**Calculated effective electron mass, band gap, effective hole mass and transverse speed of sound for crystals of four elements**

The table lists effective electron mass, band gap, effective hole mass and transverse speed of sound for 9 crystals of four elements, calculated with r2SCAN in the unnamed code.

```json
[
  {"crystal": "In6SbAsP4 (C222)", "electron mass (mₑ)": 0.04, "band gap (eV)": 0.47, "hole mass (mₑ)": 0.1, "transverse speed of sound (km/s)": 2.46},
  {"crystal": "GaIn2AsP2 (Cm)", "electron mass (mₑ)": 0.07, "band gap (eV)": 0.84, "hole mass (mₑ)": 0.1, "transverse speed of sound (km/s)": 2.78},
  {"crystal": "LiLuRhSb (F-43m)", "electron mass (mₑ)": 0.32, "band gap (eV)": 0.77, "hole mass (mₑ)": 0.2, "transverse speed of sound (km/s)": 2.43},
  {"crystal": "AlIn2AsP2 (Cm)", "electron mass (mₑ)": 0.10, "band gap (eV)": 1.38, "hole mass (mₑ)": 0.2, "transverse speed of sound (km/s)": 2.91},
  {"crystal": "LiYRhSb (F-43m)", "electron mass (mₑ)": 0.37, "band gap (eV)": 0.86, "hole mass (mₑ)": 0.3, "transverse speed of sound (km/s)": 2.71},
  {"crystal": "LiScRhSb (F-43m)", "electron mass (mₑ)": 0.48, "band gap (eV)": 1.00, "hole mass (mₑ)": 0.3, "transverse speed of sound (km/s)": 2.94},
  {"crystal": "Zn2GaPN4 (I-4)", "electron mass (mₑ)": 0.29, "band gap (eV)": 2.87, "hole mass (mₑ)": 1.0, "transverse speed of sound (km/s)": 4.42},
  {"crystal": "Ga6SbAsP4 (C222)", "electron mass (mₑ)": 0.14, "band gap (eV)": 1.16, "hole mass (mₑ)": 0.2, "transverse speed of sound (km/s)": 3.30},
  {"crystal": "AlInAsP (P3m1)", "electron mass (mₑ)": 0.13, "band gap (eV)": 1.34, "hole mass (mₑ)": 0.2, "transverse speed of sound (km/s)": 2.97}
]
```

Crystals with a larger band gap mostly have a higher transverse speed of sound as well. AlIn2AsP2 and Ga6SbAsP4 go against this: AlIn2AsP2 has the larger band gap (1.38 eV against 1.16 eV), yet its transverse speed of sound is lower, 2.91 km/s against 3.30 km/s. Zn2GaPN4 has the highest transverse speed of sound in the table, 4.42 km/s, and LiLuRhSb the lowest, 2.43 km/s.